This brief covers 18 crystals that contain carbon. For each, it gives density of states near the Fermi level and formation energy. The values come from PBE calculations run in GPAW 26.7.0.

| crystal | structure | DOS within 0.2 eV of the Fermi level (states/eV per atom) | formation energy (eV/atom) |
|---|---|---|---|
| Cd3Pb3B2C2 | P-6m2 | 0.42 | 1.1435 |
| GePb2C | P3m1 | 0.42 | 0.9960 |
| HfTaSnC | Pmm2 | 0.68 | 0.5752 |
| TaSi3Ge2C2 | P3m1 | 0.36 | 0.2079 |
| HfSi3Ge2C2 | Cmm2 | 0.28 | 0.1883 |
| Si7C | Pm | 0.07 | 0.1527 |
| NbAl2C3 | Immm | 0.46 | 0.1434 |
| K2Sn2CS | P3m1 | 0.75 | 0.1176 |
| Ta4GeC3 | P-43m | 0.37 | 0.1085 |
| Ta3SiC4 | P-43m | 0.57 | 0.0999 |
| NbC | zinc blende | 0.50 | -0.0566 |
| CaAl2GeC | P3m1 | 0.20 | -0.0953 |
| HfAlC2 | R-3m | 0.53 | -0.1285 |
| HfNb3C4 | P-43m | 0.41 | -0.1401 |
| Sc3RuC4 | Immm | 0.36 | -0.5485 |
| SrFeCO2 | P4/mmm | 0.35 | -0.7714 |
| Hf4CN | Cmmm | 0.46 | -0.9321 |
| Zr2HfCN2 | Imm2 | 0.29 | -1.5259 |

Knowing the density of states near the Fermi level of a crystal here says little about its formation energy. The formation energy spans from -1.5259 eV/atom for Zr2HfCN2 to 1.1435 eV/atom for Cd3Pb3B2C2.